Calculated work function and surface energy of films with (11-20) faces

The table lists the work function and surface energy of 16 films with (11-20) faces. All values come from calculations with PBEsol in SIESTA 5.4.2.

| crystal | crystal structure | film | work function (eV) | surface energy (J/m²) |
|---|---|---|---|---|
| SrZnGaPt(11-20) | R3m | 8.7 Å | 3.0 | 1.193 |
| TaMoC2(11-20) | P-6m2 | 7.4 Å | 3.9 | 3.463 |
| BaPt(11-20) | NiAs type | 7.5 Å | 1.8 | 0.962 |
| Al3Ni(11-20) | R-3m | 7.1 Å | 4.0 | 1.561 |
| TaCu(11-20) | R-3m | 6.9 Å | 3.5 | 2.429 |
| TaSnS2(11-20) | P6_3/mmc | 8.2 Å | 4.0 | 1.312 |
| ZrNbCN(11-20) | R3m | 9.6 Å | 3.1 | 3.042 |
| GaCu2Bi(11-20) | P-6m2 | 8.1 Å | 4.4 | 0.860 |
| Co2NiMo2Si4(11-20) | P3m1 | 5.6 Å | 4.4 | 2.194 |
| S(11-20) | Pm-3m | 16.0 Å | 5.1 | 0.462 |
| Fe2Si(11-20) | P-3m1 | 3.9 Å | 4.7 | 2.416 |
| RhRu(11-20) | WC type | 6.7 Å | 4.3 | 3.449 |
| CrSb(11-20) | NiAs type | 7.9 Å | 4.4 | 1.299 |
| LuScPCl(11-20) | R3m | 7.6 Å | 2.9 | 1.259 |
| AuPt(11-20) | R-3m | 4.2 Å | 5.0 | 2.189 |
| NbP(11-20) | WC type | 9.9 Å | 3.9 | 2.699 |

At 5.1 eV, the work function of S(11-20) is the largest in the table. The smallest work function belongs to BaPt(11-20), with 1.8 eV. The surface energy and the work function show no clear relation in this table.